### Minimum direct gaps of crystals of space group I-4m2

Listed: 14 crystals of space group I-4m2, with their minimum direct gaps from G0W0@PBE calculations in VASP. All structures were first relaxed with r2SCAN. Mean atomic mass: taken from the formula, not from the calculations. It remains open from these calculations whether all of these crystals can be made. Some of them are known only on paper.

```
crystal   minimum direct gap (eV)  mean atomic mass (u)
AlGa2As3                    1.724                 65.20
MgZn2O3                     2.979                 33.84
AlIn2As3                    0.938                 80.23
Si2Sn                       0.751                 58.29
Zn2CdO3                     0.899                 48.53
LiLaV2O7                    1.906                 32.70
YSc2InN4                    1.573                 43.71
B3AsP2                      1.813                 28.22
MgScSe2I                    3.243                 70.82
Si5Sn                       0.807                 43.19
CaZn2O3                     2.841                 36.47
ZrGeO4                      5.241                 37.98
AlIn2P3                     1.954                 58.26
Al3SbAs2                    1.963                 58.76
```

Range of the minimum direct gap: from 0.751 eV for Si2Sn to 5.241 eV for ZrGeO4. Mean atomic mass and minimum direct gap appear unrelated in these data.